A table of films with (100) faces with their net spin moment per atom and density of states near the Fermi level

In the table, 14 films with (100) faces appear with their net spin moment per atom and density of states near the Fermi level. Each value was calculated with PBEsol in GPAW.

```
crystal            crystal structure                     film  net moment per atom (μB)  DOS within 0.2 eV of the Fermi level (states/eV per atom)
VO2(100)                      rutile                    4.6 Å                      0.33                                                      0.386
CoRuSiGe(100)                   P2_1                    9.2 Å                      0.00                                                      0.530
LiMnAs(100)                   P4/nmm                    5.7 Å                      0.86                                                      0.536
Mg3Fe3Br2F10(100)                  –  10 Å, Br at the surface                      0.65                                                      0.573
FeCoB2(100)                   Pmn2_1                    9.0 Å                      0.27                                                      0.607
CaMnSi(100)                   P4/nmm                    9.7 Å                      0.65                                                      0.720
FeP(100)                        Pnma                   10.2 Å                      0.37                                                      0.731
CoCuO4(100)                     Cmmm                   12.1 Å                      0.23                                                      0.731
SrFePdGe2(100)                 I-4m2                    4.2 Å                      0.42                                                      0.812
CoNiCu(100)                        –  12 Å, Co at the surface                      0.74                                                      1.106
Fe5Ni2(100)                     C2/m                    8.2 Å                      2.01                                                      1.150
Fe2Ni5(100)                     C2/m                    5.0 Å                      1.29                                                      1.210
Co3Cu(100)                    I4/mmm                    5.2 Å                      1.31                                                      1.364
CoNi3(100)                    I4/mmm                    6.9 Å                      0.96                                                      1.493
```

Of all entries, Fe5Ni2(100) had the largest net spin moment per atom (2.01 μB) and CoRuSiGe(100) the smallest net spin moment per atom (0.00 μB). On the whole, the net spin moment per atom was larger where the density of states near the Fermi level was higher. This did not hold for FeP(100) and LiMnAs(100). Although the density of states near the Fermi level was higher for FeP(100) (0.731 states/eV per atom) than for LiMnAs(100) (0.536 states/eV per atom), the net spin moment per atom of FeP(100) (0.37 μB) was smaller than that of LiMnAs(100) (0.86 μB). Likewise, CoCuO4(100) did not follow the pattern. Its density of states near the Fermi level was 0.731 states/eV per atom, higher than the 0.573 states/eV per atom of Mg3Fe3Br2F10(100), while its net spin moment per atom was 0.23 μB and thus smaller than the 0.65 μB found for Mg3Fe3Br2F10(100). Taking only the 4 crystals that contain nickel, we obtained a mean net spin moment per atom of 1.25 μB, compared with 0.51 μB for all others. With a density of states near the Fermi level of 0.530 states/eV per atom, CoRuSiGe(100) was close to LiMnAs(100) at 0.536 states/eV per atom. Their net spin moments per atom, however, were clearly apart, at 0.00 μB and 0.86 μB.